The table lists the minimum optical phonon frequency and lattice parameter a of 11 crystals with the Heusler structure, as calculated with PBEsol in Quantum ESPRESSO.

| crystal | min. optical phonon at Γ (cm⁻¹) | a (Å) |
|---|---|---|
| Cs2BrF | -56.9 | 8.0033 |
| YPt2Sn | 42.2 | 6.7219 |
| La2MgTl | 78.0 | 7.8135 |
| TaPtRu2 | 113.3 | 6.1979 |
| MgSc2Tl | 128.8 | 7.0506 |
| TaAgRu2 | 131.5 | 6.2260 |
| LiAlCu2 | 138.9 | 5.7976 |
| TiTaRu2 | 167.4 | 6.1875 |
| MgAlRh2 | 195.1 | 6.0274 |
| NbGaFe2 | 219.5 | 5.8390 |
| LiAl2Ru | 230.3 | 5.9768 |

The largest lattice parameter a in the table is found for Cs2BrF (8.0033 Å), the smallest for LiAlCu2 (5.7976 Å). Crystals with a higher minimum optical phonon frequency mostly have a smaller lattice parameter a. One exception is given by MgAlRh2 and LiAlCu2, with values of minimum optical phonon frequency of 195.1 cm⁻¹ and 138.9 cm⁻¹ and values of lattice parameter a of 6.0274 Å and 5.7976 Å. Here the crystal with the higher minimum optical phonon frequency, MgAlRh2, has the larger lattice parameter a. The structure is not stable in this form wherever an imaginary phonon frequency is found. In the table, these frequencies are given as negative numbers.